The following table gathers the density of states near the Fermi level and energy above the bulk of 11 sheets that contain hafnium. All values come from calculations with PBE+D3(BJ), carried out in the unnamed code.

```
crystal             form  DOS within 0.2 eV of the Fermi level (states/eV per atom)  energy above the bulk (J/m²)
SrHfTe6     single layer                                                      0.375                         0.524
HfTaSe4         2 layers                                                      0.375                         0.560
HfTaSe3S        2 layers                                                      0.344                         0.536
Zr2HfTaS8       2 layers                                                      0.336                         0.474
ZrHfTaSe6       2 layers                                                      0.322                         0.527
HfTe2           3 layers                                                      0.278                         0.537
HfPtTe2Se2  single layer                                                      0.253                         0.532
HfTeS           3 layers                                                      0.221                         0.452
ZrHfTe2Se2      4 layers                                                      0.197                         0.501
Hf2Te2SeS       4 layers                                                      0.161                         0.464
Hf3SnSe8    single layer                                                      0.131                         0.392
```

The table suggests that the density of states near the Fermi level generally follows the energy above the bulk: crystals whose energy above the bulk is higher mostly have a density of states near the Fermi level that is higher too. The tendency does not hold for HfTe2 and SrHfTe6. With a higher energy above the bulk (0.537 J/m² against 0.524 J/m²), HfTe2 still has a lower density of states near the Fermi level (0.278 states/eV per atom against 0.375 states/eV per atom). A further exception appears when we compare HfPtTe2Se2 with Zr2HfTaS8. Although HfPtTe2Se2 has a higher energy above the bulk than Zr2HfTaS8, 0.532 J/m² as opposed to 0.474 J/m², its density of states near the Fermi level is lower, at 0.253 states/eV per atom compared with 0.336 states/eV per atom. Among the crystals, 4 contain tantalum. Their density of states near the Fermi level averages 0.344 states/eV per atom, and that of the others averages 0.231 states/eV per atom.